The table below lists the density and lattice parameter a of 9 crystals of the CsCl type. All values were calculated with EAM in LAMMPS.

| crystal | density (g/cm³) | a (Å) |
|---|---|---|
| ZrNi | 8.0 | 3.15 |
| TiCu | 6.3 | 3.09 |
| ZrMo | 8.4 | 3.34 |
| AgPt | 15.8 | 3.17 |
| ZrAg | 8.2 | 3.43 |
| TiTa | 10.6 | 3.29 |
| TiAu | 11.2 | 3.31 |
| TiAg | 7.2 | 3.29 |
| FeMo | 9.2 | 3.01 |

If we compare lattice parameter a and density, no consistent pattern emerges in this set. The lattice parameter a ranges from 3.01 Å for FeMo to 3.43 Å for ZrAg. The series TiCu 3.09 Å, TiAg 3.29 Å, TiAu 3.31 Å is instructive. Only one element changes, moving down a group of the periodic table, and the lattice parameter a rises at every step.